# Table of maximum atomic spin moment and surface energy for films with (110) faces

All values in the table were calculated with PBE using Quantum ESPRESSO. They cover the maximum atomic spin moment and surface energy of 12 films with (110) faces.

| crystal | crystal structure | film | max. spin moment of an atom (μB) | surface energy (J/m²) |
|---|---|---|---|---|
| ZrTiCu2(110) | P4/mmm | 4.4 Å | 0.460 | 1.67 |
| NiCu(110) | C2/m | 4.8 Å | 0.557 | 2.07 |
| Ni3Pd2(110) | I4/mmm | 5.7 Å | 0.891 | 1.77 |
| NiPt(110) | P4/mmm | 5.8 Å | 0.920 | 2.08 |
| CoNiPt2(110) | Pmmm | 6.5 Å | 2.135 | 1.72 |
| AlFe3(110) | Fm-3m | 4.1 Å | 2.494 | 2.08 |
| FeCo2Pd(110) | P4mm | 3.7 Å | 2.952 | 1.99 |
| Fe3Co2Pt(110) | P4/mmm | 7.8 Å | 2.999 | 2.25 |
| MnNi(110) | CsCl type | 8.3 Å | 3.609 | 1.74 |
| MnNiSb(110) | half-Heusler | 4.2 Å | 3.632 | 1.16 |
| MnNiAs(110) | half-Heusler | 6.0 Å | 3.647 | 1.29 |
| MnNi2(110) | I4/mmm | 5.6 Å | 3.760 | 1.88 |

In the table, MnNiSb(110) has the lowest surface energy, 1.16 J/m², and Fe3Co2Pt(110) the highest, 2.25 J/m². The maximum atomic spin moment does not follow the surface energy in any clear way. Crystals that contain manganese, 4 in total, average 1.52 J/m² in surface energy. The remaining crystals average 1.95 J/m².